Results for point defects in crystals that contain oxygen: distance to the site's neighbours and change in volume per atom

For 10 point defects in crystals that contain oxygen, the distance to the site's neighbours and change in volume per atom were calculated with PET-OMat-S using UPET, and the results are given below.

| crystal | crystal structure | defect | mean distance to neighbours (Å) | change in volume (%) |
|---|---|---|---|---|
| Ba3NaRu2O9 | P6_3/mmc | La-doped, cell of 30 atoms | 2.91 | -2.00 |
| Y2O3 | P-3m1 | Se-doped, cell of 45 atoms | 2.77 | 3.55 |
| Ba2LaTaO6 | R-3 | P-doped, cell of 30 atoms | 2.59 | 3.96 |
| Ba3ZnN2O | P4/mmm | Se-doped, cell of 28 atoms | 2.24 | 5.06 |
| ScGaO3 | R3c | Zn-doped, cell of 40 atoms | 2.17 | -0.51 |
| Ba3SiO5 | I4/mcm | S-doped, cell of 36 atoms | 2.12 | 4.43 |
| ZnAl2O4 | spinel | Cd-doped, cell of 56 atoms | 2.11 | 1.40 |
| Zn3Ga2O6 | R3m | 16.7% N | 2.08 | 0.85 |
| LiTaO3 | R3c | Al-doped, cell of 40 atoms | 1.96 | -0.50 |
| CdSiO3 | R32 | Zn-doped, cell of 40 atoms | 1.92 | -1.04 |

At the upper end of the range of change in volume per atom lies Se-doped Ba3ZnN2O with 5.06 %. At the lower end lies La-doped Ba3NaRu2O9 with -2.00 %. From these values, no systematic dependence of the distance to the site's neighbours on the change in volume per atom can be identified.